# Formation energy, band gap, bulk modulus and Young's modulus of crystals of 5 elements from calculation

This table holds calculated values, not measured ones: the formation energy, band gap, bulk modulus and Young's modulus of 10 crystals of 5 elements, obtained with PBE in the unnamed code.

```
crystal,structure,formation energy (eV/atom),band gap (eV),bulk modulus (GPa),Young's modulus (GPa)
Al3In3Sb2As3P,P31m,-0.27,0.3,53.41,73
Zr2Ni2PtRuSi4,C222,-0.83,0.0,179.36,218
Ti4Ta2NbVSi8,Cmmm,-0.41,0.0,150.19,189
AlIn5SbAs3P2,P1,-0.24,0.0,51.54,69
Mg2Zn3CdSe3S3,P31m,-0.88,1.3,53.40,56
Na12CuAgAu2O8,Amm2,-1.08,1.5,38.53,41
LiLaZrTiO6,P2/m,-3.03,2.0,154.58,233
CaCdAg4I2N2,I4/mmm,0.06,0.0,62.44,40
ZnBe3TeSe2S,Cm,-0.66,1.8,67.64,105
MnAlGaFeF10,Cm,-2.64,0.7,91.22,98
```

A higher Young's modulus usually goes with a higher bulk modulus here. The tendency does not hold for AlIn5SbAs3P2 and CaCdAg4I2N2. The Young's modulus of AlIn5SbAs3P2 is 69 GPa and that of CaCdAg4I2N2 is 40 GPa, but the bulk modulus of AlIn5SbAs3P2, 51.54 GPa, is lower than the 62.44 GPa of CaCdAg4I2N2. The Young's modulus ranges from 40 GPa for CaCdAg4I2N2 to 233 GPa for LiLaZrTiO6.